# Electron affinity, ionisation energy and band gap of films with (110) faces

Table below has 8 films with (110) faces. Columns: electron affinity, ionisation energy and band gap. All values calculated with LDA in SIESTA 5.4.2. Crystal structures: relaxed with PBE first. The values here were calculated on those.

```
crystal       crystal structure                     film  electron affinity (eV)  ionisation energy (eV)  band gap (eV)
AlAs(110)           zinc blende                   14.2 Å                   4.569                   5.417            0.8
GaSb(110)           zinc blende                   13.2 Å                   4.192                   4.588            0.4
Si(110)                    Ia-3          9.4 Å, H-capped                   4.137                   4.657            0.5
ZnCdSb4(110)               F222                    4.6 Å                   3.994                   4.230            0.2
ZnBeO2(110)               I-42d                    6.1 Å                   3.946                   6.667            2.7
TaAlO4(110)                C2/m                    7.2 Å                   3.668                   7.502            3.8
SiC(110)            zinc blende          9.3 Å, H-capped                   3.236                   5.219            2.0
MgO(110)                      –  14 Å, Mg at the surface                   2.575                   4.689            2.1
```

Sorting by band gap roughly sorts by ionisation energy too. A larger band gap mostly goes with a higher ionisation energy. MgO(110) is an exception with respect to AlAs(110). Its band gap is larger (2.1 eV against 0.8 eV), but its ionisation energy is lower (4.689 eV against 5.417 eV). Average ionisation energy: 6.286 eV over the 3 crystals that contain oxygen, 4.822 eV over all others.